**Results for crystals of space group P-43m: mean nearest-neighbour distance and minimum direct gap**

Listed below are 6 crystals of space group P-43m together with their mean nearest-neighbour distance and minimum direct gap. Each value comes from a calculation with PBEsol in SIESTA 5.4.2.

```
crystal   mean nearest-neighbour distance (Å)  minimum direct gap (eV)
ZnCd3Se4                                 2.52                      0.8
Zn3CdTe4                                 2.69                      1.0
Zn3CdSe4                                 2.50                      1.1
Zn4Se3S                                  2.40                      1.6
Zn3CdS4                                  2.37                      2.0
Zn4SeS3                                  2.36                      2.0
```

The mean nearest-neighbour distance and the minimum direct gap mostly move in opposite directions. A crystal with a larger mean nearest-neighbour distance usually has a smaller minimum direct gap. Comparing Zn3CdTe4 with ZnCd3Se4 shows an exception. The mean nearest-neighbour distance of Zn3CdTe4 is larger (2.69 Å against 2.52 Å), while its minimum direct gap is larger (1.0 eV against 0.8 eV). The series Zn3CdS4 2.37 Å, Zn3CdSe4 2.50 Å, Zn3CdTe4 2.69 Å replaces one element by the next one down its group. The mean nearest-neighbour distance increases at every step. Of the crystals in the table, Zn3CdTe4 has the largest mean nearest-neighbour distance, at 2.69 Å, and Zn4SeS3 has the smallest, at 2.36 Å.